Crystals of four elements, with mean nearest-neighbour distance and formation energy

This table holds calculated mean nearest-neighbour distance and formation energy for 11 crystals of four elements. The method is PET-OMat-S, and the program is UPET 0.3.1. The mean atomic mass is not a calculated result. It follows from the formula.

| crystal | structure | mean atomic mass (u) | mean nearest-neighbour distance (Å) | formation energy (eV/atom) |
|---|---|---|---|---|
| Hg3Pb3Se4S2 | P4mm | 133.61 | 2.82 | -0.26 |
| VCo2Pt2Ge | P-6m2 | 105.27 | 2.46 | -0.16 |
| Ta6VSiC4 | P-6m2 | 101.06 | 2.29 | -0.49 |
| Al3In5Sb6As2 | Pm | 95.97 | 2.68 | -0.15 |
| Cu2PbAsP | P4mm | 88.04 | 2.53 | 0.08 |
| HfRuWN3 | I4mm | 84.24 | 2.07 | -0.39 |
| Hf4Ti3C3N4 | I4mm | 67.83 | 2.17 | -1.43 |
| CoNi2PtSi4 | P2_1/m | 60.47 | 2.32 | -0.54 |
| TiAl2GaAs4 | P-4m2 | 58.91 | 2.49 | -0.35 |
| Y3Sc4InN8 | Pm | 42.09 | 2.29 | -1.57 |
| YScAl2N4 | Cmmm | 30.48 | 2.21 | -1.25 |

The formation energy ranges from -1.57 eV/atom for Y3Sc4InN8 up to 0.08 eV/atom for Cu2PbAsP. Crystals with a higher formation energy mostly have a larger mean nearest-neighbour distance too. Compare HfRuWN3 and Y3Sc4InN8. The formation energy of HfRuWN3 is higher, -0.39 eV/atom against -1.57 eV/atom, but its mean nearest-neighbour distance is smaller: 2.07 Å against 2.29 Å. The 4 crystals that contain nitrogen have a mean formation energy of -1.16 eV/atom. The others average -0.27 eV/atom.